For 8 crystals that contain aluminium, we calculated the minimum direct gaps with PBE+D3(BJ), using SIESTA, and the results are collected in the table below. The calculations start from structures that had already been relaxed with PBE. Unlike the other columns, the mean atomic mass comes from the formula rather than from the calculations.

| crystal | structure | mean atomic mass (u) | minimum direct gap (eV) |
|---|---|---|---|
| CaLiAlF6 | P-31c | 20.9 | 7.621 |
| AlInO3 | R32 | 38.0 | 2.547 |
| AlGaCu2O4 | P-3m1 | 36.0 | 1.946 |
| Al3Ga2As5 | I-4m2 | 59.5 | 1.122 |
| AlGa2As2P | P3m1 | 57.9 | 0.884 |
| AlGa2B2P5 | R3m | 34.3 | 0.771 |
| GaAlSb2 | Pmc2_1 | 85.1 | 0.424 |
| Al2Ga3Sb5 | I-4m2 | 87.2 | 0.319 |

- Of all the entries, CaLiAlF6 reaches the largest minimum direct gap, 7.621 eV, whereas Al2Ga3Sb5 shows the smallest, 0.319 eV.
- Crystals with a larger minimum direct gap tend to have a lower mean atomic mass.
- Compare AlInO3 with AlGa2B2P5. The minimum direct gap is larger for AlInO3 (2.547 eV against 0.771 eV), but the mean atomic mass of AlInO3 is higher (38.0 u against 34.3 u).